The following table contains calculated values of the minimum direct gaps for 15 crystals that contain magnesium. The calculations were performed in GPAW with HSE06@PBE. Structural relaxation was carried out in advance with PBEsol, not with the method used for the values reported here. Unlike the other columns, the mean atomic mass derives from the chemical formula alone.

| crystal | structure | mean atomic mass (u) | minimum direct gap (eV) |
|---|---|---|---|
| Mg2Zn3PbTe6 | P3m1 | 101 | 2.0 |
| MgZn3Te4 | I-42m | 91 | 2.3 |
| Mg3HgTe3S | P3m1 | 86 | 1.4 |
| Mg2ZnTe3 | I-4m2 | 83 | 2.6 |
| MgTe | NiAs type | 76 | 2.8 |
| MgAg2SiSe4 | I-4 | 73 | 2.1 |
| Mg3Te2Se | P3m1 | 68 | 2.7 |
| MgZn2Se3 | I-4m2 | 65 | 2.7 |
| Mg4TeSe2S | Pm | 52 | 2.7 |
| Mg4Ta2S9 | P-3c1 | 50 | 2.1 |
| Mg2ZrHfO6 | Fm-3m | 41 | 2.2 |
| MgTeO4 | Cmcm | 36 | 3.4 |
| Mg3Zn2CdO6 | P3m1 | 34 | 3.3 |
| MgGeN2 | Pna2_1 | 31 | 4.1 |
| MgZnO2 | Pc | 30 | 3.7 |

The data indicate that minimum direct gap and mean atomic mass tend to move in opposite directions. A larger minimum direct gap is mostly accompanied by a lower mean atomic mass. The tendency is not followed by MgTe and Mg2ZrHfO6. Here MgTe has the larger minimum direct gap, 2.8 eV compared with 2.2 eV, while its mean atomic mass of 76 u is higher than the value of 41 u for Mg2ZrHfO6. Of the crystals in the table, MgGeN2 has the largest minimum direct gap, at 4.1 eV, and Mg3HgTe3S has the smallest, at 1.4 eV. A mean minimum direct gap of 2.1 eV is obtained for the 3 crystals that contain sulfur, against 2.8 eV for all others.